Overview of films with (11-20) faces with calculated surface energy, ionisation energy and band gap

Below are 18 films with (11-20) faces, each with its surface energy, ionisation energy and band gap as calculated with PBEsol in VASP.

```
crystal            crystal structure   film  surface energy (J/m²)  ionisation energy (eV)  band gap (eV)
KBrF6(11-20)                     R-3  7.6 Å                   0.04                     8.6           3.88
MgZn2CdS4(11-20)                P3m1  3.9 Å                   0.40                     6.3           2.91
SrCa4S5(11-20)                  R-3m  8.1 Å                   0.94                     4.4           2.22
Li2TaSbO6(11-20)                 R-3  7.8 Å                   1.52                     7.2           2.10
MgCdTe2(11-20)                  P3m1  9.2 Å                   0.28                     5.7           2.06
LiScS2(11-20)                  P-6m2  4.3 Å                   0.42                     5.6           1.99
KGdS2(11-20)                    R-3m  8.1 Å                   0.71                     4.5           1.65
GaAlP2(11-20)                   P3m1  9.6 Å                   0.85                     5.6           1.57
CuAgBr2(11-20)                   R3m  6.1 Å                   0.02                     5.5           1.44
CdHg4Te5(11-20)                  R3m  4.6 Å                   0.16                     5.1           1.40
Al4GaSb5(11-20)                  R3m  4.4 Å                   0.52                     5.1           1.29
AlGa2In2P5(11-20)                R3m  7.9 Å                   0.74                     5.4           1.24
Al2CS(11-20)                     R3m  6.9 Å                   1.31                     4.9           1.08
In5As4P(11-20)                   R3m  8.6 Å                   0.54                     5.0           0.92
MnZnS2(11-20)                   P3m1  3.8 Å                   0.44                     5.2           0.86
NaSnN(11-20)                  P6_3mc  8.3 Å                   0.91                     3.5           0.61
HfSiC2(11-20)                 P6_3mc  8.4 Å                   1.68                     3.7           0.54
In5As3N2(11-20)                  R3m  5.9 Å                   0.48                     4.9           0.33
```

The table shows a tendency for the band gap to increase along with the ionisation energy. AlGa2In2P5(11-20) departs from this tendency: its ionisation energy is higher than that of SrCa4S5(11-20) (5.4 eV against 4.4 eV), yet its band gap is smaller (1.24 eV against 2.22 eV). KBrF6(11-20) has the largest band gap in the table, at 3.88 eV, and In5As3N2(11-20) the smallest, at 0.33 eV. Averaged over the 3 crystals that contain indium, the band gap is 0.83 eV, compared with 1.71 eV for the rest.